Table of minimum direct gap, volume per atom, effective electron mass and density for crystals of three elements

Calculations with PBE+D3(BJ) in VASP gave the minimum direct gap, volume per atom, effective electron mass and density of 12 crystals of three elements, which the table reports.

\begin{tabular}{lrrrr}
\hline
crystal & minimum direct gap (eV) & volume per atom (Å³) & electron mass (mₑ) & density (g/cm³) \\
\hline
BiTeI (P3m1) & 1.151 & 37.2 & 0.322 & 6.9 \\
CaPbF4 (P4/nmm) & 4.239 & 15.8 & 0.645 & 5.7 \\
PtSn2S6 (P-3m1) & 1.503 & 20.8 & 0.418 & 5.5 \\
Ag2SO4 (Fddd) & 1.440 & 13.8 & 0.462 & 5.4 \\
HfSnS4 (P-3m1) & 1.613 & 22.0 & 0.451 & 5.3 \\
SbSeS (C2/m) & 0.906 & 24.1 & 0.246 & 5.3 \\
CdSiO3 (C2/m) & 2.201 & 12.1 & 0.335 & 5.2 \\
MgHgI4 (P2\_1/m) & 1.601 & 39.7 & 0.310 & 5.1 \\
Zr5SeS9 (P3m1) & 0.990 & 22.0 & 0.575 & 4.1 \\
AsPS3 (C2/m) & 0.756 & 19.5 & 0.194 & 3.5 \\
MgCdCl4 (P2/m) & 3.845 & 23.6 & 0.421 & 3.3 \\
K3BrCl2 (P-3m1) & 4.931 & 28.0 & 0.375 & 2.6 \\
\hline
\end{tabular}

Of all entries, BiTeI has the highest density (6.9 g/cm³) and K3BrCl2 the lowest density (2.6 g/cm³). The effective electron mass and the density appear unrelated in these data. A similar effective electron mass does not imply a similar density: PtSn2S6 has 0.418 mₑ and 5.5 g/cm³, MgCdCl4 has 0.421 mₑ and 3.3 g/cm³.